### The mean nearest-neighbour distance and formation energy of crystals that contain zirconium

This table lists the mean nearest-neighbour distance and formation energy of 14 crystals that contain zirconium. All values were calculated with PBEsol in VASP.

| crystal | structure | mean nearest-neighbour distance (Å) | formation energy (eV/atom) |
|---|---|---|---|
| Ba2ZrTiO6 | P4/mmm | 2.1798 | -3.2976 |
| NaLaZr2O6 | Imm2 | 2.1400 | -3.2803 |
| Zr2SiSnO8 | P-1 | 1.9093 | -2.7894 |
| ZrTi2PbO6 | I-42m | 2.0730 | -2.6215 |
| BaZrSnPbO6 | Pmm2 | 2.1869 | -2.4644 |
| Ba2Zr2N3F3 | P-4m2 | 2.2876 | -2.3421 |
| Zr3HfN4 | C2/m | 2.2481 | -1.9773 |
| Zr2InN | P6_3/mmc | 2.4661 | -1.2397 |
| Zr3AlN | Pm-3m | 2.3945 | -0.9827 |
| ZrSi2O | Cmmm | 2.2404 | -0.8740 |
| ZrCrCN | R3m | 2.1361 | -0.7798 |
| ZrHfV2Si4 | Pm | 2.4865 | -0.6820 |
| ZrHf7Si8 | Cmmm | 2.7187 | -0.5520 |
| ZrCu2Sb2 | P-3m1 | 2.5786 | -0.2415 |

There is a trend here. As the mean nearest-neighbour distance goes up, the formation energy tends to go up too. Expect some exceptions. The trend does not hold for every pair. Compare Ba2Zr2N3F3 with ZrCrCN. The mean nearest-neighbour distance of Ba2Zr2N3F3 is 2.2876 Å, that of ZrCrCN is 2.1361 Å. But the formation energy of Ba2Zr2N3F3 is lower, at -2.3421 eV/atom against -0.7798 eV/atom. Start with the extremes. ZrHf7Si8 has the largest mean nearest-neighbour distance in the table, at 2.7187 Å. Zr2SiSnO8 has the smallest, at 1.9093 Å. NaLaZr2O6 and ZrCrCN have nearly equal mean nearest-neighbour distance, 2.1400 Å and 2.1361 Å. Yet for NaLaZr2O6 the formation energy is -3.2803 eV/atom, and for ZrCrCN it is -0.7798 eV/atom.